## The mean nearest-neighbour distance and formation energy of crystals of space group F-43m

The table below lists the mean nearest-neighbour distance and formation energy of 14 crystals of space group F-43m, all calculated with r2SCAN in the unnamed code.

<table>
<tr><th>crystal</th><th>mean nearest-neighbour distance (Å)</th><th>formation energy (eV/atom)</th></tr>
<tr><td>SrLaAgTeO6</td><td>2.15</td><td>−1.9773</td></tr>
<tr><td>BaSrTiSnO6</td><td>2.15</td><td>−2.9423</td></tr>
<tr><td>BaSrHfTiO6</td><td>2.16</td><td>−3.5258</td></tr>
<tr><td>BaSrZrTiO6</td><td>2.16</td><td>−3.4983</td></tr>
<tr><td>BaCaScTaO6</td><td>2.17</td><td>−3.4225</td></tr>
<tr><td>LiTi4CuS8</td><td>2.33</td><td>−1.4903</td></tr>
<tr><td>CsCuMoS4</td><td>2.48</td><td>−0.7237</td></tr>
<tr><td>TiMnRhGe</td><td>2.57</td><td>−0.5445</td></tr>
<tr><td>Li2InPt</td><td>2.74</td><td>−0.6321</td></tr>
<tr><td>InCuAgPd</td><td>2.75</td><td>−0.1832</td></tr>
<tr><td>AgAu2Pd</td><td>2.80</td><td>−0.0842</td></tr>
<tr><td>TaNb5</td><td>2.86</td><td>0.1260</td></tr>
<tr><td>Li2AgSb</td><td>2.86</td><td>−0.5059</td></tr>
<tr><td>MgTiTlAg</td><td>2.92</td><td>0.0576</td></tr>
</table>

Here mean nearest-neighbour distance and formation energy go hand in hand. Where the mean nearest-neighbour distance is larger, the formation energy is usually higher too. The trend does not hold for BaSrHfTiO6 and SrLaAgTeO6. With 2.16 Å against 2.15 Å, BaSrHfTiO6 is the one whose mean nearest-neighbour distance is larger, but its formation energy is lower (−3.5258 eV/atom against −1.9773 eV/atom). The comparison of BaSrZrTiO6 with BaSrTiSnO6 also goes against the trend. The mean nearest-neighbour distance of BaSrZrTiO6 is larger (2.16 Å versus 2.15 Å), while its formation energy (−3.4983 eV/atom) is lower than that of BaSrTiSnO6 (−2.9423 eV/atom).